# Computed work function and density of states near the Fermi level of films with (100) faces

I calculated the work function and density of states near the Fermi level of 12 films with (100) faces with PBEsol in VASP. The results are in the table.

\begin{tabular}{lrrrr}
\hline
crystal & crystal structure & film & work function (eV) & DOS within 0.2 eV of the Fermi level (states/eV per atom) \\
\hline
IrWO4(100) & P-42\_1m & 4.6 Å & 5.333 & 0.784 \\
FeNi3(100) & Pmmn & 8.0 Å & 5.160 & 1.065 \\
NiSi(100) & Pnma & 7.6 Å & 4.860 & 0.568 \\
ThAg2SnP2O2(100) & – & 8 Å, Sn at the surface & 4.856 & 0.607 \\
NiPdGe2(100) & Pmn2\_1 & 8.8 Å & 4.686 & 0.490 \\
CoNiSi(100) & Pnma & 7.4 Å & 4.445 & 0.949 \\
HfTiCu2Ge2(100) & I4mm & 7.4 Å & 4.421 & 0.626 \\
NiAg2Sn(100) & Pmn2\_1 & 4.6 Å & 4.418 & 0.581 \\
WMoN2(100) & Imm2 & 4.3 Å & 4.318 & 0.654 \\
LaOs2Si2(100) & I4/mmm & 6.3 Å & 4.170 & 0.853 \\
Na2LiTe3(100) & Cmcm & 7.0 Å & 3.508 & 0.326 \\
ThNi(100) & – & 14 Å, Th at the surface & 2.807 & 0.954 \\
\hline
\end{tabular}

Of the crystals in the table, FeNi3(100) has the highest density of states near the Fermi level, 1.065 states/eV per atom, and Na2LiTe3(100) the lowest density of states near the Fermi level, 0.326 states/eV per atom. Sorting by density of states near the Fermi level does not sort the work function in any recognizable way.